For 19 point defects in crystals that contain arsenic, the table gives the distance to the site's neighbours and change in volume per atom. These values come from calculations with PET-OMAD-S, carried out in UPET.

| crystal | crystal structure | defect | mean distance to neighbours (Å) | change in volume (%) |
|---|---|---|---|---|
| BaPd2AsP | P4mm | 25% Sr | 3.3236 | -5.918 |
| Ba7Ga4As9 | Pmmn | Sr-doped, cell of 40 atoms | 3.2197 | -0.797 |
| Al2Ga2Sb3As | R3m | 16.7% Sn | 2.6881 | 0.051 |
| In3AsP2 | I4/mmm | Zn-doped, cell of 30 atoms | 2.6431 | -1.096 |
| Al4GaAs5 | Cm | 25% Cd | 2.6258 | 3.616 |
| AlIn3As4 | R3m | 25% Si | 2.5841 | -0.545 |
| In7Sb3As4 | C2 | Si-doped, cell of 28 atoms | 2.5829 | -1.717 |
| CdAs2 | I4_122 | S-doped, cell of 24 atoms | 2.5791 | -0.061 |
| PtAs | NiAs type | 6.25% Ge | 2.5684 | -0.192 |
| Al2SbAs | R3m | Se-doped, cell of 28 atoms | 2.5472 | -1.818 |
| Ga3As2P | Cm | 5.56% Cd | 2.5422 | 1.169 |
| Ga3AsP2 | Cm | 5.56% Hg | 2.4928 | 1.100 |
| GaAs | Pa-3 | Zn-doped, cell of 32 atoms | 2.4639 | -0.514 |
| Mg2AsCl | P3m1 | S-doped, −1.2% biaxial strain in the (0001) plane, cell of 36 atoms | 2.4143 | -0.160 |
| Al4GaAsP4 | Cm | Si-doped, cell of 30 atoms | 2.4025 | 1.079 |
| Al5GaAs6 | P3m1 | 20% Si | 2.4011 | -0.765 |
| In2AsN | P3m1 | 5.56% Cd | 2.3653 | -0.290 |
| SrNi2As2 | I4/mmm | 25% P, +3% biaxial strain in the (001) plane | 2.2259 | -2.080 |
| Al3Ga3As2PN3 | P31m | Zn-doped, cell of 36 atoms | 2.2039 | -0.644 |

- The distance to the site's neighbours spans from 2.2039 Å for Zn-doped Al3Ga3As2PN3 up to 3.3236 Å for BaPd2AsP with 25% Sr.
- Knowing the distance to the site's neighbours of a crystal in this table tells us little about its change in volume per atom.
- A close match in distance to the site's neighbours does not guarantee one in change in volume per atom. Al4GaAs5 with 25% Cd and AlIn3As4 with 25% Si, at 2.6258 Å and 2.5841 Å, have changes in volume per atom of 3.616 % and -0.545 %.